### The minimum direct gaps of crystals that contain tin

Using optB86b-vdW in VASP 6.6.1, the minimum direct gaps were calculated for 15 crystals that contain tin, and these values make up the table below. These calculations start from crystal structures which had been relaxed with r2SCAN beforehand. Unlike the other columns, the mean atomic mass was not calculated but taken from the formula of each crystal.

| crystal | minimum direct gap (eV) | mean atomic mass (u) |
|---|---|---|
| MgSn2Pb3Te6 (C2/m) | 0.6 | 137.41 |
| Ge2SnTe3 (Cm) | 0.5 | 107.80 |
| Ge2SnTe2Se (Cm) | 0.4 | 99.69 |
| Sn3TeSeS (P3m1) | 0.3 | 99.13 |
| Ge2SnSe3 (Cm) | 0.4 | 83.48 |
| ZrSnSe2S2 (P-4) | 1.1 | 72.00 |
| GeSnSeS3 (P1) | 1.9 | 61.08 |
| HfSnO4 (I4_1/a) | 3.2 | 60.20 |
| Ge2SnS3 (Cm) | 0.4 | 60.02 |
| Si4Ge5Sn (I-4) | 1.1 | 59.42 |
| Ba3Ti2SnO9 (Cmmm) | 2.4 | 51.36 |
| Si3Sn9O16 (C222) | 1.3 | 50.31 |
| Mg2SnS3 (P-3m1) | 1.5 | 43.92 |
| Si5SnC6 (P3m1) | 2.6 | 27.60 |
| Si5SnC6 (Cm) | 2.6 | 27.60 |

There is a tendency in the table for a higher mean atomic mass to go together with a smaller minimum direct gap, even if not every crystal fits it. An example that breaks the trend is HfSnO4, whose mean atomic mass of 60.20 u is higher than the 43.92 u of Mg2SnS3, but whose minimum direct gap of 3.2 eV is larger than the 1.5 eV of Mg2SnS3. The crystals MgSn2Pb3Te6 and Sn3TeSeS break the pattern as well, since MgSn2Pb3Te6 combines the higher mean atomic mass of the two (137.41 u vs. 99.13 u) with a larger minimum direct gap (0.6 eV vs. 0.3 eV). Of all the crystals in the table, HfSnO4 has the largest minimum direct gap at 3.2 eV, while Sn3TeSeS has the smallest minimum direct gap at 0.3 eV. A mean minimum direct gap of 0.5 eV is found for the 4 crystals that contain tellurium, against 1.7 eV for all the others.